The Fermi velocity and lattice parameter b of crystals of space group Pmm2

The table below lists the Fermi velocity and lattice parameter b of 7 crystals of space group Pmm2, all calculated with PBE+D3(BJ) in GPAW 26.7.0. One caution applies here. Whether every one of these crystals can be made is not something such calculations reveal, and some are known only on paper.

```
crystal  mean Fermi velocity (×10⁵ m/s)  b (Å)
GaBiAsP                           5.117  4.225
TiSiS2                            4.401  3.328
ZrMoPI                            3.015  3.549
ZrMoPBr                           2.292  3.477
ZrMoPCl                           2.672  3.442
GaInAsN                           4.561  3.855
GaSbAsN                           5.703  4.368
```

Of all the crystals here, GaSbAsN has the highest Fermi velocity (5.703 ×10⁵ m/s) and ZrMoPBr the lowest (2.292 ×10⁵ m/s). Here lattice parameter b and Fermi velocity go hand in hand. Where the lattice parameter b is larger, the Fermi velocity is usually higher too. Compare ZrMoPBr with TiSiS2. ZrMoPBr has a larger lattice parameter b, 3.477 Å against 3.328 Å, and still its Fermi velocity, at 2.292 ×10⁵ m/s, is lower than that of TiSiS2, at 4.401 ×10⁵ m/s. Swap one element for the next one down its group and the Fermi velocity changes, but not always in the same direction: ZrMoPCl 2.672 ×10⁵ m/s, ZrMoPBr 2.292 ×10⁵ m/s, ZrMoPI 3.015 ×10⁵ m/s.